**Calculated lattice parameter a and Young's modulus of crystals of space group Imm2 that contain carbon**

The table lists lattice parameter a and Young's modulus for 15 crystals of space group Imm2 that contain carbon, calculated with SevenNet-0 in SevenNet 0.13.0.

\begin{tabular}{lrr}
\hline
crystal & a (Å) & Young's modulus (GPa) \\
\hline
Nb2CN & 3.0340 & 346.85 \\
HfTi2CN2 & 3.1149 & 348.86 \\
TaNbC2 & 3.0837 & 288.40 \\
Si7C3 & 3.2090 & 144.13 \\
Ti4TaCN4 & 3.0326 & 356.07 \\
Hf2SiC & 3.0647 & 162.75 \\
Hf2Ti2NbC3N2 & 3.1500 & 358.57 \\
Ti2Mo2CN & 4.2356 & 252.47 \\
Hf2Ti2NbC4N & 3.1808 & 348.52 \\
Ti4MoCN4 & 3.0085 & 313.26 \\
Hf2Ti2NbC5 & 3.1903 & 369.83 \\
Nb2CO & 2.9801 & 230.14 \\
Hf2Ti2NbC2N3 & 3.1514 & 337.80 \\
ZrHf2CN2 & 3.2605 & 295.07 \\
Ti4WCN4 & 3.0195 & 281.09 \\
\hline
\end{tabular}

No clear relation between lattice parameter a and Young's modulus is seen in this table. TaNbC2 and Hf2SiC have nearly the same lattice parameter a (3.0837 Å and 3.0647 Å) but clearly different Young's moduli (288.40 GPa and 162.75 GPa). The lattice parameter a ranges from 2.9801 Å for Nb2CO to 4.2356 Å for Ti2Mo2CN.

Some of these crystals exist only on paper, and calculations of this kind cannot show whether all of them can be made.